## Crystals of two elements: density of states near the Fermi level, longitudinal speed of sound, elastic constant C12 and shear modulus

The density of states near the Fermi level, longitudinal speed of sound, elastic constant C12 and shear modulus of 9 crystals of two elements were calculated with PBE in SIESTA 5.4.2 and are tabulated below.

```
crystal	structure	DOS within 0.2 eV of the Fermi level (states/eV per atom)	longitudinal speed of sound (km/s)	C12 (GPa)	shear modulus (GPa)
TaW	CsCl type	0.726	4.5	196.4	80
HfOs	CsCl type	0.138	4.7	136.3	120
AlW3	Pm-3n	0.427	5.4	126.1	141
HfRu	CsCl type	0.233	4.9	114.5	96
InAg3	Cu3Au type	0.306	3.5	78.0	23
Mg3Al	Cu3Au type	0.407	6.3	32.4	25
In2Cd	antifluorite	0.391	2.5	30.6	6
Mg2Sn	antifluorite	0.084	4.8	25.8	28
LaSe	rock salt	0.623	4.3	21.0	34
```

Among these crystals the density of states near the Fermi level is highest for TaW (0.726 states/eV per atom) and lowest for Mg2Sn (0.084 states/eV per atom). No consistent connection between density of states near the Fermi level and elastic constant C12 appears in the table.